Results for point defects in crystals that contain germanium: change in volume per atom, density of states near the Fermi level and distance to the site's neighbours

We have now completed PBEsol calculations in the unnamed plane-wave code for 9 point defects in crystals that contain germanium, and the table below gives the resulting change in volume per atom, density of states near the Fermi level and distance to the site's neighbours for each of them.

\begin{tabular}{lrrrrr}
\hline
crystal & crystal structure & defect & change in volume (\%) & DOS within 0.4 eV of the Fermi level (states/eV per atom) & mean distance to neighbours (Å) \\
\hline
Si4GeSn2C5 & Cm & B-doped, cell of 36 atoms & -2.24 & 0.03 & 1.730 \\
Ge9Sn & R3m & Ga-doped, cell of 40 atoms & -1.47 & 0.09 & 2.429 \\
Ni2SiGe & P2\_1/m & 6.25\% Co & -0.21 & 0.30 & 2.503 \\
Ni7PdSi4Ge4 & Pm & 12.5\% Pb & 2.52 & 0.31 & 2.652 \\
Pd2Pt2Si3Ge & Pm & 16.7\% Bi, −1.6\% biaxial strain in the (001) plane & 8.89 & 0.37 & 3.004 \\
Hf4Co7Ge6 & Im-3m & Zr-doped, cell of 34 atoms & 0.18 & 0.52 & 2.773 \\
ThNi2Ge2 & I4/mmm & 5.56\% Sb, +0.75\% biaxial strain in the (001) plane & 0.75 & 0.62 & 2.569 \\
LaIrGe & I4\_1md & Pb-doped, cell of 30 atoms & 1.93 & 0.70 & 2.678 \\
Zr6Co4Si5Ge & Cm & 8.33\% Sc & 0.00 & 0.75 & 3.054 \\
\hline
\end{tabular}

- Among these crystals, Zr6Co4Si5Ge with 8.33% Sc has the highest density of states near the Fermi level, at 0.75 states/eV per atom, while B-doped Si4GeSn2C5 has the lowest, at 0.03 states/eV per atom.
- The table suggests that a larger distance to the site's neighbours goes, more often than not, with a higher density of states near the Fermi level.
- Against this trend, Pd2Pt2Si3Ge with 16.7% Bi combines a larger distance to the site's neighbours than ThNi2Ge2 with 5.56% Sb (3.004 Å versus 2.569 Å) with a density of states near the Fermi level that is lower (0.37 states/eV per atom versus 0.62 states/eV per atom).
- The density of states near the Fermi level of Ni7PdSi4Ge4 with 12.5% Pb and of Pb-doped LaIrGe differs clearly (0.31 states/eV per atom and 0.70 states/eV per atom) even though their distance to the site's neighbours is nearly identical (2.652 Å and 2.678 Å).